Results for sheets that contain vanadium: mean nearest-neighbour distance and band gap

The table below lists the mean nearest-neighbour distance and band gap of 7 sheets that contain vanadium. I calculated all values with rev-vdW-DF2 in CP2K.

```
crystal,form,mean nearest-neighbour distance (Å),band gap (eV)
V2O5,2 layers,1.7083,1.5
VReMo2S8,single layer,2.3782,1.4
VSbC2,single layer,2.0162,0.6
V3ReS8,single layer,2.3528,0.2
VMo3Te7Se,single layer,2.7227,0.0
VRe2Se2S4,single layer,2.3922,0.0
V2ReMoS8,single layer,2.3640,0.0
```

In most cases, the crystal with the larger mean nearest-neighbour distance has the smaller band gap. The tendency does not hold for VReMo2S8 and V3ReS8: although the mean nearest-neighbour distance of VReMo2S8 (2.3782 Å) is larger than that of V3ReS8 (2.3528 Å), the band gap of VReMo2S8 (1.4 eV) is larger than that of V3ReS8 (0.2 eV). I find the largest mean nearest-neighbour distance for VMo3Te7Se (2.7227 Å) and the smallest for V2O5 (1.7083 Å).